## Data for point defects in crystals that contain fluorine: gap between filled and empty levels and distance to the site's neighbours

Values of gap between filled and empty levels and distance to the site's neighbours are given for 6 point defects in crystals that contain fluorine. They were obtained from PBEsol calculations run in Quantum ESPRESSO 7.5.

| crystal | crystal structure | defect | gap between filled and empty levels (eV) | mean distance to neighbours (Å) |
|---|---|---|---|---|
| KBe2BO3F2 | R32 | S-doped, cell of 36 atoms | 0.00 | 2.08 |
| CrF3 | R-3c | Ti-doped, cell of 32 atoms | 0.00 | 1.90 |
| BaBrF | P4/nmm | Se-doped, cell of 24 atoms | 0.19 | 3.37 |
| SnPbF4 | C222_1 | In-doped, cell of 24 atoms | 0.43 | 2.18 |
| Cs2MgZnF6 | Fm-3m | Cu-doped, cell of 40 atoms | 0.54 | 2.11 |
| AlPbS2F | P4/mmm | 16.7% O | 0.00 | 1.77 |

The table shows a broad positive relation between distance to the site's neighbours and gap between filled and empty levels: a larger distance to the site's neighbours usually accompanies a larger gap between filled and empty levels. A deviation: Se-doped BaBrF has distance to the site's neighbours 3.37 Å and gap between filled and empty levels 0.19 eV, while Cu-doped Cs2MgZnF6 has distance to the site's neighbours 2.11 Å and gap between filled and empty levels 0.54 eV. Although the distance to the site's neighbours of Se-doped BaBrF is larger, its gap between filled and empty levels is smaller. Although S-doped KBe2BO3F2 and Cu-doped Cs2MgZnF6 nearly agree in distance to the site's neighbours, at 2.08 Å and 2.11 Å, their values of gap between filled and empty levels are distinct: 0.00 eV and 0.54 eV.